Band gaps of crystals that contain gallium from calculation

The band gaps in this table belong to 9 crystals that contain gallium and result from calculations with SCAN in VASP 6.6.1. Before these calculations, another method, PBE, relaxed the structures. You do not need a calculation for the mean atomic mass, since the formula already gives it.

| crystal | structure | mean atomic mass (u) | band gap (eV) |
|---|---|---|---|
| GaIn3As2P2 | Cm | 78.25 | 0.18 |
| La2ScGaO6 | P4/mmm | 48.85 | 3.35 |
| ScGaN2 | P-4m2 | 35.67 | 2.15 |
| GaIn4N5 | R-3m | 59.90 | 0.31 |
| AlGaBi2 | P3m1 | 128.67 | 0.00 |
| Y4GaN5 | R-3m | 49.54 | 0.99 |
| Al2GaIn3N6 | Cm | 46.02 | 1.11 |
| Ga3SbAs2 | Imm2 | 80.13 | 0.00 |
| GaTlBi2 | P3m1 | 173.02 | 0.00 |

The mean atomic mass and the band gap mostly move in opposite directions: where the mean atomic mass is higher, the band gap is usually smaller. La2ScGaO6 does not fit this tendency: its mean atomic mass is higher than that of ScGaN2 (48.85 u against 35.67 u), yet its band gap is larger, 3.35 eV against 2.15 eV. La2ScGaO6 (48.85 u) and Y4GaN5 (49.54 u) hardly differ in mean atomic mass. Their band gap values, 3.35 eV and 0.99 eV, differ clearly.